### Calculated shear modulus, mean nearest-neighbour distance, density and bulk modulus of crystals of space group P4/mmm that contain iodine

Below are 6 crystals of space group P4/mmm that contain iodine with their shear modulus, mean nearest-neighbour distance, density and bulk modulus. The values come from calculations with r2SCAN, run in the unnamed plane-wave code.

```json
[
  {"crystal": "Tl2ICl", "shear modulus (GPa)": 6.29, "mean nearest-neighbour distance (Å)": 3.40, "density (g/cm³)": 6.020, "bulk modulus (GPa)": 17.86},
  {"crystal": "MgZr2IN3", "shear modulus (GPa)": 56.11, "mean nearest-neighbour distance (Å)": 2.30, "density (g/cm³)": 5.747, "bulk modulus (GPa)": 112.28},
  {"crystal": "Na2HgSI", "shear modulus (GPa)": 9.43, "mean nearest-neighbour distance (Å)": 2.87, "density (g/cm³)": 4.425, "bulk modulus (GPa)": 23.26},
  {"crystal": "In2ICl", "shear modulus (GPa)": 5.20, "mean nearest-neighbour distance (Å)": 3.37, "density (g/cm³)": 4.244, "bulk modulus (GPa)": 17.44},
  {"crystal": "LaSc2S4I", "shear modulus (GPa)": 15.98, "mean nearest-neighbour distance (Å)": 2.61, "density (g/cm³)": 3.264, "bulk modulus (GPa)": 53.91},
  {"crystal": "K2ICl", "shear modulus (GPa)": 7.81, "mean nearest-neighbour distance (Å)": 3.38, "density (g/cm³)": 2.578, "bulk modulus (GPa)": 14.40}
]
```

Crystals with a higher bulk modulus mostly have a smaller mean nearest-neighbour distance. The tendency does not hold for Tl2ICl and In2ICl. The bulk modulus of Tl2ICl is higher (17.86 GPa, against 17.44 GPa for In2ICl). Its mean nearest-neighbour distance is larger (3.40 Å, against 3.37 Å). The largest value of the mean nearest-neighbour distance is 3.40 Å, for Tl2ICl. The smallest is 2.30 Å, for MgZr2IN3.